## Calculated density, lattice parameter c, minimum direct gap and volume per atom of crystals with the wurtzite structure

For 6 crystals with the wurtzite structure, the table gives the density, lattice parameter c, minimum direct gap and volume per atom. The calculations used PBE0 as implemented in VASP.

| crystal | density (g/cm³) | c (Å) | minimum direct gap (eV) | volume per atom (Å³) |
|---|---|---|---|---|
| InN | 6.92 | 5.705 | 1.4 | 15.465 |
| MgS | 2.07 | 6.444 | 5.2 | 22.607 |
| InAs | 5.57 | 7.048 | 1.1 | 28.273 |
| HgS | 7.42 | 6.836 | 1.1 | 26.039 |
| CdS | 4.70 | 6.777 | 2.8 | 25.498 |
| ZnS | 4.06 | 6.273 | 4.0 | 19.905 |

The minimum direct gap tends to fall as the density rises. Compare InN and InAs. The density is 6.92 g/cm³ for InN and 5.57 g/cm³ for InAs. The minimum direct gap of InN, 1.4 eV, is nevertheless larger than that of InAs, 1.1 eV.